For 15 crystals that contain selenium, the minimum direct gaps listed here were obtained from calculations with r2SCAN, carried out in GPAW 26.7.0. The crystal structures had previously been relaxed with PBE, and these calculations were made on the relaxed structures. The column of mean atomic mass is derived from the chemical formulae rather than from the calculations.

```
crystal             minimum direct gap (eV)  mean atomic mass (u)
TlBiSe2 (R-3m)                          0.4                   143
MgZnSe2 (P-4m2)                         2.3                    62
AlAgSe2 (I-42d)                         1.6                    73
ZnHgSe2 (P3m1)                          0.2                   106
Cd4Te2SeS (Pm)                          0.5                   102
Pb2SeS (Pmmn)                           0.7                   131
Mg4Te3Se (P-43m)                        2.7                    70
Cd6TeSe4S (P3m1)                        0.4                    96
K2Na3Ag3Se4 (Cm)                        1.3                    66
Mg3TeSeS (P3m1)                         2.0                    52
Ga2Tl2Te3Se (Fmm2)                      0.8                   126
Cd4Te3Se (P-43m)                        0.9                   114
ScZn2CuSe4 (I-42m)                      1.8                    69
Al2Cu2Se3S (C2)                         1.5                    56
MgZnSe2 (R3m)                           2.1                    62
```

- The minimum direct gap ranges from 0.2 eV for ZnHgSe2 to 2.7 eV for Mg4Te3Se.
- The minimum direct gap generally decreases as the mean atomic mass increases. Where the mean atomic mass is higher, the minimum direct gap is for the most part smaller.
- An exception is found in Mg4Te3Se and Al2Cu2Se3S. The mean atomic mass of Mg4Te3Se is higher (70 u against 56 u), but its minimum direct gap, at 2.7 eV, is larger than that of Al2Cu2Se3S, at 1.5 eV.
- Taking separately the 4 crystals that contain magnesium, one obtains a mean minimum direct gap of 2.3 eV. The remaining crystals give 0.9 eV.